Computed distance to the site's neighbours, change in volume per atom and substitution energy of selected point defects in crystals that contain sulfur

For this report I calculated the distance to the site's neighbours, change in volume per atom and substitution energy of 16 point defects in crystals that contain sulfur, using PBEsol in VASP, and the results are gathered in the table below.

\begin{tabular}{lrrrrr}
\hline
crystal & crystal structure & defect & mean distance to neighbours (Å) & change in volume (\%) & substitution energy (eV) \\
\hline
Ni3Pb2S2 & R-3m & As-doped, cell of 28 atoms & 2.694 & -2.09 & 0.52 \\
CdHgS2 & R3m & Zn-doped, cell of 28 atoms & 2.341 & -2.01 & -1.22 \\
HgS & zinc blende & Li-doped, cell of 32 atoms & 2.412 & -1.89 & -1.18 \\
CdS & wurtzite & Au-doped, cell of 36 atoms & 2.475 & -0.82 & 2.38 \\
Mg2Zn4Se3S3 & P3m1 & Cu-doped, cell of 36 atoms & 2.334 & -0.70 & 1.78 \\
HfSiS & P4/nmm & Ti-doped, −1\% biaxial strain in the (001) plane, cell of 24 atoms & 2.652 & -0.61 & 0.54 \\
Zr2CS & P6\_3/mmc & Sc-doped, cell of 32 atoms & 2.317 & -0.11 & 0.02 \\
Ni3Sn2S2 & R-3m & Sb-doped, cell of 28 atoms & 2.737 & 0.13 & 0.30 \\
AlInS3 & R-3 & Si-doped, cell of 30 atoms & 2.368 & 0.14 & 2.22 \\
Zn5Te4S & R3m & Ga-doped, cell of 40 atoms & 2.639 & 0.79 & 0.75 \\
VCu3S4 & I-42m & Ti-doped, cell of 32 atoms & 2.274 & 0.80 & -0.90 \\
CuCSN & P6\_3mc & Si-doped, cell of 32 atoms & 1.648 & 1.04 & 3.50 \\
Zn3Al2S6 & R3 & Ga-doped, cell of 33 atoms & 2.439 & 1.26 & 1.55 \\
CuS & P4\_2/mmc & Ag-doped, cell of 32 atoms & 2.456 & 1.39 & 0.33 \\
TiSn3SeS7 & Cm & Bi-doped, cell of 24 atoms & 2.743 & 1.80 & 0.95 \\
ZnS & P6\_3mc & Bi-doped, cell of 32 atoms & 2.711 & 3.73 & 3.48 \\
\hline
\end{tabular}

The distance to the site's neighbours and the change in volume per atom do not appear to be related in any obvious way here. The distance to the site's neighbours ranges from 1.648 Å for Si-doped CuCSN up to 2.743 Å for Bi-doped TiSn3SeS7. For the 3 crystals that contain copper, the average distance to the site's neighbours comes to 2.126 Å, against 2.528 Å for the remaining crystals. Although the distance to the site's neighbours of As-doped Ni3Pb2S2 (2.694 Å) is very close to that of Bi-doped ZnS (2.711 Å), the change in volume per atom is quite different: -2.09 % against 3.73 %. Only neutral defects are considered, and their energies assume that atoms are exchanged with the pure elements.